# Young's modulus, maximum zone-centre phonon frequency without LO shift and longitudinal speed of sound of crystals of space group Cmmm that contain molybdenum

I ran PET-OMAD-S calculations in UPET for 8 crystals of space group Cmmm that contain molybdenum, and the table collects the resulting Young's modulus, maximum zone-centre phonon frequency without LO shift and longitudinal speed of sound.

```
crystal  Young's modulus (GPa)  max. phonon at Γ, no LO shift (cm⁻¹)  longitudinal speed of sound (km/s)
W2MoO9                  268.45                                   947                               7.522
WMoO4                   334.80                                   759                               7.175
VMo3                    223.59                                   273                               6.056
TiMo3                   183.08                                   258                               5.745
TiMo                    115.23                                   235                               5.380
NbMo                    160.93                                   235                               5.404
TaMo                    167.93                                   220                               4.621
Ta5Mo                   121.32                                   207                               3.919
```

The longitudinal speed of sound is highest for W2MoO9, with 7.522 km/s, and lowest for Ta5Mo, with 3.919 km/s. In most cases, a crystal whose longitudinal speed of sound is higher also has a maximum zone-centre phonon frequency without LO shift that is higher.